Calculations with LDA in CP2K 2026.2 supply the ionisation energy, band gap and electron affinity of the 11 single layers that contain sulfur shown below.

```
crystal,ionisation energy (eV),band gap (eV),electron affinity (eV)
TiSn4S10,6.559,0.52,6.0
Sn2Se3S,6.219,0.70,5.5
Zr3Se4S2,5.832,0.42,5.4
Ge2Bi2S5,5.788,0.59,5.2
Ge2Sb2S5,5.380,0.50,4.9
Bi2Sb2Te5S,5.234,0.63,4.6
Al2GaSe2S,5.996,2.11,3.9
AlS,5.386,1.75,3.6
Sn2SeS,4.553,0.93,3.6
Ge6Te5S,4.317,0.74,3.6
Ge2TeS,4.391,0.92,3.5
```

In general, a larger band gap is accompanied by a smaller electron affinity, though the relation is not strict. Compare Sn2Se3S and Ge2Sb2S5: the band gap is larger for Sn2Se3S (0.70 eV against 0.50 eV), whereas the electron affinity of Sn2Se3S is larger (5.5 eV against 4.9 eV). This does not follow the tendency. The band gap ranges from 0.42 eV for Zr3Se4S2 to 2.11 eV for Al2GaSe2S.